**Calculated elastic constant C44, elastic constant C11, maximum zone-centre phonon frequency without LO shift and shear modulus for crystals that contain arsenic**

We start from a table of 13 crystals that contain arsenic. The columns give the elastic constant C44, elastic constant C11, maximum zone-centre phonon frequency without LO shift and shear modulus, which were obtained from PET-OMAD-S calculations run in UPET.

| crystal | C44 (GPa) | C11 (GPa) | max. phonon at Γ, no LO shift (cm⁻¹) | shear modulus (GPa) |
|---|---|---|---|---|
| In2SbAs (P3m1) | 17.9 | 71.32 | 198 | 19.9 |
| ZnInAsTe (R3m) | 19.2 | 88.14 | 223 | 23.5 |
| Ga2InBiAs2 (P3m1) | 21.7 | 84.61 | 241 | 23.7 |
| Ga2In5As6N (R3m) | 23.1 | 98.99 | 493 | 26.8 |
| ZnSnAsP (R3m) | 26.9 | 107.49 | 316 | 28.0 |
| AlAs (wurtzite) | 29.5 | 121.88 | 355 | 35.3 |
| Al3Ga2SbAs4 (R3m) | 29.8 | 108.04 | 364 | 33.2 |
| In7SbAs6 (I-4m2) | 32.4 | 86.81 | 220 | 23.7 |
| GaIn3As4 (P-4m2) | 34.6 | 92.73 | 237 | 25.6 |
| Ga5AsP4 (R3m) | 38.6 | 141.78 | 370 | 43.5 |
| Al7SbAs6 (I-4m2) | 45.6 | 114.94 | 379 | 34.5 |
| NbAs (I4_1md) | 76.4 | 241.46 | 271 | 75.0 |
| B3AsPN (P3m1) | 127.6 | 290.41 | 954 | 113.0 |

Comparing the columns, crystals with a higher shear modulus mostly have a higher maximum zone-centre phonon frequency without LO shift as well. An exception appears with NbAs and Ga2In5As6N. Although NbAs has the higher shear modulus (75.0 GPa against 26.8 GPa), its maximum zone-centre phonon frequency without LO shift of 271 cm⁻¹ is lower than the 493 cm⁻¹ of Ga2In5As6N. Reading down the maximum zone-centre phonon frequency without LO shift column, B3AsPN has the highest value at 954 cm⁻¹, and In2SbAs has the lowest at 198 cm⁻¹.